# The gap between filled and empty levels and maximum atomic spin moment of point defects in crystals that contain oxygen from calculation

All values in the table were calculated with mBJ in VASP 6.6.1 and give the gap between filled and empty levels and maximum atomic spin moment of 10 point defects in crystals that contain oxygen. Prior to these calculations, the structures were relaxed with PBE.

```
crystal,crystal structure,defect,gap between filled and empty levels (eV),max. spin moment of an atom (μB)
KBe2BO3F2,R32,"Ge-doped, cell of 36 atoms",4.8,0.5
YTaO4,P2/c,12.5% N,2.3,0.5
MgO,P6_3/mmc,"Mg vacancy, cell of 31 atoms",0.7,0.6
MgNi2O4,I4_1/a,"Ga-doped, cell of 28 atoms",0.0,1.3
Y2TaNbO8,C2,6.25% N,2.7,0.6
Al3GaO6,R3,"Ga vacancy, cell of 39 atoms",1.4,0.7
ScTa2AlO8,Imm2,"P-doped, cell of 36 atoms",2.4,0.4
CsHSO4,P2_1/c,"P-doped, cell of 28 atoms",3.6,0.4
LaYO3,Cm,11.1% N,2.5,0.5
AlFe2BiO6,R3,"Pb-doped, cell of 40 atoms",0.0,4.0
```

The crystals with a larger gap between filled and empty levels mostly have a smaller maximum atomic spin moment. Compared with P-doped ScTa2AlO8, Ge-doped KBe2BO3F2 has the larger gap between filled and empty levels (4.8 eV against 2.4 eV), yet its maximum atomic spin moment is larger, at 0.5 μB against 0.4 μB.